Computed density of states near the Fermi level and maximum atomic spin moment for a set of crystals that contain ruthenium

Using VASP at the LAK level, we have calculated the density of states near the Fermi level and maximum atomic spin moment of 9 crystals that contain ruthenium. The results are collected in the table below. The crystal structures had previously been relaxed with PBEsol. Unlike the other columns, the mean atomic mass is determined by the formula and not by calculation.

| crystal | structure | mean atomic mass (u) | DOS within 0.2 eV of the Fermi level (states/eV per atom) | max. spin moment of an atom (μB) |
|---|---|---|---|---|
| PrRu3B2 | P6/mmm | 77.62 | 0.948 | 1.891 |
| Co3Ni2Ru3 | Pmm2 | 74.67 | 0.918 | 1.982 |
| IrRu | Cmmm | 146.64 | 0.842 | 1.116 |
| CoIrRu2 | P-6m2 | 113.32 | 0.811 | 1.949 |
| Ru6GeSn | R-3m | 99.72 | 0.586 | 1.150 |
| AlRuBi2O6 | R-3 | 64.20 | 0.408 | 0.760 |
| Co2Ru2Si3Ge | Pm | 59.61 | 0.406 | 1.080 |
| RuPbO3 | I4/mcm | 71.25 | 0.327 | 1.362 |
| La2AlRuO6 | Fm-3m | 50.19 | 0.309 | 0.749 |

In broad terms, the maximum atomic spin moment tends to be larger where the density of states near the Fermi level is higher. IrRu and RuPbO3 run counter to this tendency. The density of states near the Fermi level of IrRu (0.842 states/eV per atom) exceeds that of RuPbO3 (0.327 states/eV per atom), whereas the maximum atomic spin moment of IrRu (1.116 μB) is smaller than that of RuPbO3 (1.362 μB). The 3 crystals that contain oxygen have a mean maximum atomic spin moment of 0.957 μB, compared with 1.528 μB for the remainder. Whether all of these crystals can actually be prepared is not addressed by calculations of this type, and several exist only in theory.